The table that follows gathers 11 films with (001) faces together with their minimum direct gap, ionisation energy and electron affinity. The values are not measured but calculated, with PBE0@PBE as implemented in GPAW. The atomic positions and cell shapes are those obtained by an earlier relaxation with PBEsol.

| crystal | crystal structure | film | minimum direct gap (eV) | ionisation energy (eV) | electron affinity (eV) |
|---|---|---|---|---|---|
| LiAlO2(001) | P4_12_12 | 11.0 Å | 6.319 | 8.05 | 1.728 |
| SnO2(001) | – | 8 Å, Sn at the surface | 2.884 | 8.27 | 5.392 |
| LaNbO4(001) | I4_1/a | 8.6 Å | 6.716 | 8.42 | 1.722 |
| MgZnO2(001) | I4_1/amd | 6.4 Å | 5.055 | 6.24 | 2.486 |
| ZrHfO4(001) | P2_1 | 5.2 Å | 5.308 | 6.17 | 1.044 |
| BiS2(001) | C2/m | 4.4 Å | 3.061 | 6.37 | 3.428 |
| ZrO2(001) | Pnma | 9.7 Å | 6.212 | 9.06 | 2.944 |
| GeSnO4(001) | P-42_1m | 6.1 Å | 3.841 | 9.68 | 5.905 |
| Li2CO3(001) | C2/c | 5.6 Å | 7.540 | 7.89 | 0.449 |
| LiNbO3(001) | C2/c | 19.6 Å | 5.186 | 7.84 | 2.649 |
| AlN(001) | rock salt | 8.1 Å | 5.116 | 6.03 | 0.915 |

Looking down the table, I see that the crystals with a larger minimum direct gap mostly show a smaller electron affinity. I note an exception in LiAlO2(001) and AlN(001). Although LiAlO2(001) has a larger minimum direct gap (6.319 eV) than AlN(001) (5.116 eV), its electron affinity of 1.728 eV is larger than the 0.915 eV found for AlN(001).